We ran LDA calculations in SIESTA 5.4.2 for 10 crystals of space group I-4m2, and the table shows the resulting estimated Vickers hardness, bulk modulus and mean nearest-neighbour distance.

| crystal | estimated Vickers hardness (GPa) | bulk modulus (GPa) | mean nearest-neighbour distance (Å) |
|---|---|---|---|
| Al2InSb3 | 4.2 | 53.9 | 2.679 |
| AlIn2Sb2P | 4.3 | 56.4 | 2.615 |
| AlIn2As3 | 4.8 | 64.5 | 2.542 |
| Al2InAs3 | 5.6 | 70.8 | 2.477 |
| AlGa2As3 | 6.5 | 73.2 | 2.443 |
| AlIn2P3 | 5.7 | 75.0 | 2.453 |
| Ga3As2P | 7.3 | 78.3 | 2.400 |
| Al3As2P | 6.6 | 79.1 | 2.407 |
| In3AsN2 | 4.4 | 100.1 | 2.258 |
| AlIn2N3 | 9.9 | 157.0 | 2.026 |

Looking at bulk modulus and mean nearest-neighbour distance side by side, most crystals with a higher bulk modulus show a smaller mean nearest-neighbour distance. The trend does not hold for AlIn2P3 and AlGa2As3. AlIn2P3 has a higher bulk modulus than AlGa2As3 (75.0 GPa and 73.2 GPa). Its mean nearest-neighbour distance of 2.453 Å is still larger than the 2.443 Å of AlGa2As3. Among the crystals in the table, AlIn2N3 has the highest bulk modulus at 157.0 GPa, and Al2InSb3 has the lowest at 53.9 GPa.